**Crystals of three elements: maximum zone-centre phonon frequency without LO shift, volume per atom, density and minimum optical phonon frequency**

Each of the 7 crystals of three elements below appears with its maximum zone-centre phonon frequency without LO shift, volume per atom, density and minimum optical phonon frequency. The values come from calculations with SevenNet-0 in SevenNet 0.13.0.

```
crystal         structure  max. phonon at Γ, no LO shift (cm⁻¹)  volume per atom (Å³)  density (g/cm³)  min. optical phonon at Γ (cm⁻¹)
SrPbO3             I4/mcm                                   591                 15.39              7.4                          -124.44
Ti2SnO6              C222                                   930                 21.44              2.7                           -47.01
CoRuSi2            P4/mmm                                   369                 11.83              7.6                            59.69
TiTaRu2           Heusler                                   165                 15.37             11.6                            69.03
FeCu2Sn              Amm2                                   219                 14.16              8.8                            71.45
Na4PtO4              I4/m                                   566                 14.39              4.5                           105.78
BaNbO3   cubic perovskite                                   455                 14.35              6.4                           115.26
```

As a rule, the crystals with the higher density show the lower maximum zone-centre phonon frequency without LO shift. One exception involves SrPbO3 and Na4PtO4. Although SrPbO3 has the higher density, with 7.4 g/cm³ against 4.5 g/cm³, its maximum zone-centre phonon frequency without LO shift of 591 cm⁻¹ is higher than that of Na4PtO4, 566 cm⁻¹. Of all entries, Ti2SnO6 shows the highest maximum zone-centre phonon frequency without LO shift (930 cm⁻¹), while TiTaRu2 shows the lowest (165 cm⁻¹).

We report imaginary phonon frequencies with a minus sign. A negative entry thus signals that the structure, as given, is not stable.